**Calculated minimum direct gap and ionisation energy of films that contain indium**

Using PBEsol+D3 in GPAW 26.7.0, we obtained the minimum direct gap and ionisation energy of 12 films that contain indium. The table shows them. The crystal structures were relaxed with PBEsol beforehand.

| crystal | crystal structure | film | minimum direct gap (eV) | ionisation energy (eV) |
|---|---|---|---|---|
| AlGa2In3As3P3(010) | Cm | 12.2 Å | 1.193 | 5.0 |
| AlGaInN3(001) | P2_1 | 9.8 Å | 1.658 | 6.2 |
| In2SeS(100) | Pmn2_1 | 6.0 Å | 0.700 | 5.3 |
| InSb(10-10) | wurtzite | 15.9 Å | 0.387 | 4.5 |
| In2SbAs(11-20) | R3m | 6.7 Å | 0.562 | 4.7 |
| In3SbAsP(010) | Cm | 8.7 Å | 0.975 | 4.9 |
| Ga2InP3(11-20) | P3m1 | 7.9 Å | 1.551 | 5.3 |
| GaInO3(100) | C2/m | 19.1 Å | 1.654 | 6.8 |
| Al2InAsP2(11-20) | P3m1 | 10.0 Å | 1.146 | 5.4 |
| AlInO3(10-10) | P6_3/mmc | 11.3 Å | 1.407 | 5.7 |
| In2BAs3(11-20) | P3m1 | 4.0 Å | 1.428 | 5.1 |
| AlGaInAs3(100) | Imm2 | 8.2 Å | 1.122 | 5.0 |

Crystals with a higher ionisation energy tend to have a larger minimum direct gap. An exception is In2SeS(100). Its ionisation energy of 5.3 eV is higher than the 5.0 eV of AlGa2In3As3P3(010). Its minimum direct gap of 0.700 eV is smaller than the 1.193 eV of AlGa2In3As3P3(010).

For the 3 crystals that contain antimony, the ionisation energy averages 4.7 eV. The remaining crystals average 5.5 eV. For ionisation energy, GaInO3(100) stands at the top with 6.8 eV. InSb(10-10) stands at the bottom with 4.5 eV.